Here are 7 crystals that contain iron with their net spin moment per atom and band gap. The values come from PBEsol+U calculations run in VASP. The crystal structures were relaxed beforehand with a different method, r2SCAN. The values for mean atomic mass follow from the formula alone and weren't calculated.

| crystal | net moment per atom (μB) | band gap (eV) | mean atomic mass (u) |
|---|---|---|---|
| La2TiFeO6 (Fm-3m) | 0.401 | 0.00 | 47.8 |
| FeRuBi2O6 (R-3m) | 0.600 | 0.00 | 67.1 |
| LuFe2BiO6 (P4/mmm) | 1.000 | 0.77 | 59.2 |
| Fe2O3 (R-3c) | 2.000 | 1.01 | 31.9 |
| NaY2FeO6 (R-3) | 0.300 | 1.21 | 35.3 |
| BiFeO3 (R3c) | 0.000 | 2.44 | 62.6 |
| RbFeF4 (P4/mmm) | 0.000 | 3.39 | 36.2 |

Going up in band gap, the net spin moment per atom mostly goes down: a larger band gap tends to come with a smaller net spin moment per atom. A case that breaks the pattern is Fe2O3. Its band gap is larger than that of La2TiFeO6 (1.01 eV vs. 0.00 eV), and still its net spin moment per atom is larger, 2.000 μB against 0.401 μB for La2TiFeO6.

Whether each of these crystals can actually be made isn't something these calculations reveal, and some of them exist only on paper.